# Point defects in crystals that contain nitrogen: defect formation energy, maximum shift of a host atom and outward shift of the neighbours

For each of 9 point defects in crystals that contain nitrogen, the table gives defect formation energy, maximum shift of a host atom and outward shift of the neighbours. Values are results of PET-OMAD-S calculations carried out with UPET 0.3.1.

| crystal | crystal structure | defect | defect formation energy (eV) | max. shift of a host atom (Å) | mean outward shift of neighbours (Å) |
|---|---|---|---|---|---|
| WMoN2 | P3m1 | W vacancy, cell of 35 atoms | 2.463 | 0.311 | 0.1 |
| TaNb2CN2 | P3m1 | Ta-on-Nb antisite (next to 6 N), cell of 24 atoms | -0.095 | 0.016 | 0.0 |
| HfN | rock salt | Hf vacancy, cell of 53 atoms | 2.026 | 0.065 | 0.1 |
| TaWCN | Pmm2 | N vacancy, cell of 31 atoms | 3.830 | 0.028 | 0.0 |
| ZrHfN2 | R-3m | Hf-on-Zr antisite, cell of 28 atoms | 0.115 | 0.039 | 0.0 |
| TaMoN2 | P-6m2 | Ta-on-Mo antisite, cell of 36 atoms | -1.964 | 0.015 | 0.0 |
| ZrHfTiN3 | P3m1 | Hf vacancy, cell of 23 atoms | 3.318 | 0.103 | 0.1 |
| Ta6C2N | P312 | C vacancy (site 1 of 2), cell of 26 atoms | 2.399 | 0.022 | 0.0 |
| TaNb4N5 | P-6m2 | Nb vacancy (site 1 of 2), cell of 39 atoms | 2.998 | 0.132 | 0.1 |

The maximum shift of a host atom ranges from 0.015 Å for the Ta-on-Mo antisite in TaMoN2 to 0.311 Å for the W vacancy in WMoN2. The outward shift of the neighbours and the maximum shift of a host atom broadly rise together: a larger outward shift of the neighbours usually comes with a larger maximum shift of a host atom. The 3 crystals that contain carbon have a mean maximum shift of a host atom of 0.022 Å. For the others the mean is 0.111 Å.

Only neutral defects are considered. Atoms are exchanged with the pure elements.